Band gaps across crystals of four elements

Listed are 13 crystals of four elements with their band gaps, as calculated with PBE0@PBE in GPAW. Structural relaxation preceded these calculations and was done with PBEsol. Mean atomic masses are taken from the formulas, not from the calculations.

\begin{tabular}{lrrr}
\hline
crystal & structure & mean atomic mass (u) & band gap (eV) \\
\hline
Li5AgSO2 & P4/mmm & 23 & 4.296 \\
LiSiBS4 & I-4 & 25 & 4.664 \\
Al3GaIn2N6 & P1 & 39 & 3.839 \\
Zr2HfSiO8 & Pm & 43 & 5.520 \\
KLaZr2O6 & P4/mmm & 46 & 5.609 \\
LaLuAl2O6 & I-42m & 46 & 6.330 \\
K3Ta2NbO9 & P4/mmm & 48 & 4.152 \\
Mg4Te2SeS & Pmm2 & 58 & 3.288 \\
Mg2Zn3CdSe6 & P3m1 & 69 & 2.794 \\
AlGaIn2As4 & Pm & 78 & 1.688 \\
Al2GaInSb4 & Pm & 91 & 1.497 \\
CdPbSeS & R3m & 108 & 1.643 \\
CdGePbTe4 & I-4 & 129 & 1.308 \\
\hline
\end{tabular}

Crystals with a higher mean atomic mass mostly have a smaller band gap. Against this tendency, LaLuAl2O6 has a higher mean atomic mass than Li5AgSO2 (46 u against 23 u) and still a larger band gap (6.330 eV against 4.296 eV). Likewise, KLaZr2O6 combines a higher mean atomic mass than Al3GaIn2N6 (46 u versus 39 u) with a larger band gap (5.609 eV versus 3.839 eV). Separating the 5 crystals that contain oxygen gives a mean band gap of 5.181 eV for them and 2.590 eV for the rest. LaLuAl2O6 has the largest band gap in the table, 6.330 eV. The smallest band gap, 1.308 eV, belongs to CdGePbTe4.